## The density, elastic constant C11 and shear modulus of crystals that contain gallium

Here we look at 20 crystals that contain gallium. For each one, the table gives the density, elastic constant C11 and shear modulus, calculated with PBEsol+D3 using SIESTA.

```
crystal             density (g/cm³)  C11 (GPa)  shear modulus (GPa)
GaAlN2 (P3m1)                  4.75      367.5                  113
GaN (zinc blende)              6.12      259.5                  100
ZnGa2O4 (spinel)               6.15      265.0                   81
AlGaIn2O6 (P-6m2)              6.20      273.4                   79
MgGaInO4 (R3m)                 5.51      231.5                   57
Ga3BAs4 (P-43m)                5.36      131.8                   52
GaP (zinc blende)              4.14      128.7                   50
GaAs (zinc blende)             5.29      110.6                   43
Ga3AlAs4 (P-43m)               4.89      110.7                   42
AlGa2As3 (P3m1)                4.76      135.9                   42
Ga3InAs4 (P-43m)               5.40      104.0                   37
AlGa2Sb3 (P3m1)                5.13      102.1                   31
GaAlSb2 (P3m1)                 4.89       98.9                   30
GaTlSe2 (I4/mcm)               7.14       56.0                   20
Ga2TeSe (P-6m2)                5.30       81.0                   19
Ga2TeSe (R3m)                  5.35       84.0                   19
Ga2TeSe (P3m1)                 5.34       82.5                   19
GaIn3Se4 (P3m1)                5.55       72.0                   18
GaIn3Te4 (P3m1)                5.81       56.3                   13
MgGaInSe4 (R3m)                4.94       77.5                   11
```

Of all the crystals in the table, GaAlN2 has the highest shear modulus, 113 GPa, and MgGaInSe4 has the lowest, 11 GPa. Crystals with a higher elastic constant C11 mostly have a higher shear modulus as well. Here is one case that does not fit: the elastic constant C11 is 77.5 GPa for MgGaInSe4 and 56.0 GPa for GaTlSe2, while the shear modulus is 11 GPa for MgGaInSe4 and 20 GPa for GaTlSe2, so MgGaInSe4 has the lower shear modulus of the two. Look at the series GaN 100 GPa, GaP 50 GPa, GaAs 43 GPa. Only one element is swapped, each time for the next one down its group, and the shear modulus goes down every time. The crystals that contain selenium, 6 in all, have a mean shear modulus of 18 GPa, while the other crystals have a mean of 55 GPa.